Mean nearest-neighbour distance, density and lattice parameter b of crystals of space group P2 that contain oxygen

UPET calculations with PET-MAD-S 1.6 supplied the mean nearest-neighbour distance, density and lattice parameter b of the 8 crystals of space group P2 that contain oxygen tabulated below. Mean atomic masses in the table come directly from the formulas, not from the calculations.

```
crystal    mean atomic mass (u)  mean nearest-neighbour distance (Å)  density (g/cm³)  b (Å)
WSiGeO6                    42.3                                1.691            4.505  6.377
ZrHfSiO6                   43.8                                1.762            3.521  6.371
AlCuMo2O8                  34.2                                1.854            5.539  5.590
AlAgMo2O8                  37.9                                1.856            5.680  5.730
GaCuW2O8                   52.4                                1.878            8.131  5.662
Hf2TiGeO8                  50.5                                1.926            6.745  5.461
ZrHf2TiO8                  52.0                                2.009            6.420  5.587
Na6WSnO8                   35.5                                2.082            4.884  6.568
```

In most cases, a crystal whose density is higher has a smaller lattice parameter b. Compared with ZrHf2TiO8, GaCuW2O8 has a higher density, 8.131 g/cm³ against 6.420 g/cm³. Even so, its lattice parameter b of 5.662 Å is larger than that of ZrHf2TiO8, 5.587 Å. The 3 crystals that contain tungsten have a mean lattice parameter b of 6.202 Å. The others average 5.748 Å. Of the crystals listed, Na6WSnO8 has the largest lattice parameter b, 6.568 Å, and Hf2TiGeO8 the smallest, 5.461 Å.